Table of minimum direct gaps for crystals with the spinel structure that contain oxygen

Here we collect the minimum direct gaps of 7 crystals with the spinel structure that contain oxygen. The values come from calculations with PBE0@PBE, run in GPAW 26.7.0. Before these calculations, the structures were relaxed with a different method, PBEsol. The mean atomic mass is not a calculated result. It follows from the formula.

| crystal | minimum direct gap (eV) | mean atomic mass (u) |
|---|---|---|
| MgAl2O4 | 7.808 | 20.3 |
| ZnAl2O4 | 6.706 | 26.2 |
| MgGa2O4 | 5.788 | 32.5 |
| ZnGa2O4 | 5.180 | 38.4 |
| CdAl2O4 | 5.134 | 32.9 |
| Ga2CdO4 | 4.007 | 45.1 |
| ZnIn2O4 | 3.603 | 51.3 |

In most cases, a larger minimum direct gap comes with a lower mean atomic mass. ZnGa2O4 and CdAl2O4 break the pattern. The minimum direct gap is 5.180 eV for ZnGa2O4 and 5.134 eV for CdAl2O4. The mean atomic mass is 38.4 u for ZnGa2O4 and 32.9 u for CdAl2O4, so that of ZnGa2O4 is higher. The minimum direct gap is largest for MgAl2O4, at 7.808 eV. It is smallest for ZnIn2O4, at 3.603 eV. In the series ZnAl2O4 6.706 eV, ZnGa2O4 5.180 eV, ZnIn2O4 3.603 eV, one element moves down its group. The minimum direct gap decreases with each step. The mean minimum direct gap is 6.549 eV for the 3 crystals that contain aluminium. It is 4.644 eV for the remaining ones.